Table of change in volume per atom, density of states near the Fermi level and distance to the site's neighbours: point defects in crystals that contain indium

This table holds calculated change in volume per atom, density of states near the Fermi level and distance to the site's neighbours for 8 point defects in crystals that contain indium. The method was PBEsol, and the program was VASP.

| crystal | crystal structure | defect | change in volume (%) | DOS within 0.4 eV of the Fermi level (states/eV per atom) | mean distance to neighbours (Å) |
|---|---|---|---|---|---|
| InBSb2 | P-4m2 | 12.5% Zn | -1.9 | 0.19 | 2.591 |
| InAuTe2 | R3m | 25% Si | -2.0 | 0.28 | 2.701 |
| InTe | rock salt | S-doped, cell of 32 atoms | -1.5 | 0.43 | 2.912 |
| InAu3 | Pmmn | 12.5% Sn | 0.3 | 0.29 | 2.957 |
| In2SbP | R-3m | 25% Sn | 0.1 | 0.43 | 3.069 |
| AlInAs2 | P-3m1 | 25% Sn | 6.8 | 0.35 | 3.079 |
| In2Au2SnSb | Pmm2 | Ag-doped, cell of 24 atoms | -1.4 | 0.39 | 3.100 |
| La3InN | P4/mmm | 16.7% Bi, −1.2% biaxial strain in the (001) plane | 0.0 | 0.54 | 3.565 |

La3InN with 16.7% Bi has the largest distance to the site's neighbours in the table, 3.565 Å. The smallest belongs to InBSb2 with 12.5% Zn, with 2.591 Å. Where the distance to the site's neighbours is larger, the density of states near the Fermi level is mostly higher too. An exception is AlInAs2 with 25% Sn. Its distance to the site's neighbours, 3.079 Å, is larger than that of S-doped InTe, 2.912 Å, but its density of states near the Fermi level, 0.35 states/eV per atom, is lower than the 0.43 states/eV per atom of S-doped InTe.